For 9 crystals of space group Cm we computed the longitudinal speed of sound, minimum optical phonon frequency, Young's modulus and maximum zone-centre phonon frequency without LO shift with PET-OMat-S in UPET, and the results are collected in the table.

| crystal | longitudinal speed of sound (km/s) | min. optical phonon at Γ (cm⁻¹) | Young's modulus (GPa) | max. phonon at Γ, no LO shift (cm⁻¹) |
|---|---|---|---|---|
| CoNi2PdSi8 | 6.17 | 81 | 100.41 | 391.0 |
| Al5Ru3Mo3 | 5.94 | 83 | 188.61 | 364.2 |
| YAl2GaN4 | 7.25 | 127 | 161.78 | 709.9 |
| Co2RhIr | 4.77 | 113 | 288.64 | 234.9 |
| TaNbAl2O8 | 7.35 | 106 | 203.59 | 919.3 |
| Li4SiGeTe6 | 3.00 | 32 | 27.50 | 373.6 |
| Si3Ge3Sn2 | 4.86 | 44 | 89.22 | 400.6 |
| CoNi7SiGe7 | 5.18 | 67 | 138.71 | 361.0 |
| GaIn2As2N | 4.44 | 60 | 86.29 | 530.9 |

Sorted from the highest Young's modulus to the lowest Young's modulus, the list starts with Co2RhIr at 288.64 GPa and ends with Li4SiGeTe6 at 27.50 GPa. If you compare two crystals from the table, the one with the higher Young's modulus usually also has the higher minimum optical phonon frequency. An example that breaks the trend is TaNbAl2O8, which has a higher Young's modulus than YAl2GaN4 (203.59 GPa and 161.78 GPa) but a minimum optical phonon frequency that is lower (106 cm⁻¹ and 127 cm⁻¹).